## A table of band gaps for crystals of two elements

The table lists the band gaps of 12 crystals of two elements, calculated with HSE06 in Quantum ESPRESSO. The crystal structures had been relaxed with r2SCAN before these calculations. The mean atomic mass is taken from the formula, so it is not an output of the calculations.

```
crystal	structure	band gap (eV)	mean atomic mass (u)
WS3	ReO3 type	0.00	70.00
ZrS2	Pca2_1	1.78	51.78
CsS	P-62m	2.59	82.48
SiC	zinc blende	2.32	20.05
AlN	rock salt	6.24	20.49
SrH2	fluorite	1.74	29.88
CdO	wurtzite	1.05	64.20
CaF2	Pnma	9.86	26.02
BeO	P4_2/mnm	9.05	12.51
ZrO2	Pca2_1	5.47	41.07
NbN	I4_1md	0.89	53.46
SrH2	Pnma	4.17	29.88
```

As a tendency, the mean atomic mass decreases as the band gap increases, so crystals with a larger band gap mostly show a lower mean atomic mass. An exception is CsS, whose band gap of 2.59 eV is larger than that of SrH2 (fluorite) (1.74 eV), while its mean atomic mass, 82.48 u, is higher than that of SrH2 (fluorite), 29.88 u. CaF2 has the largest band gap in the table, 9.86 eV, and WS3 has the smallest, 0.00 eV. On average, the band gap is 1.46 eV for the 3 crystals that contain sulfur and 4.53 eV for the rest.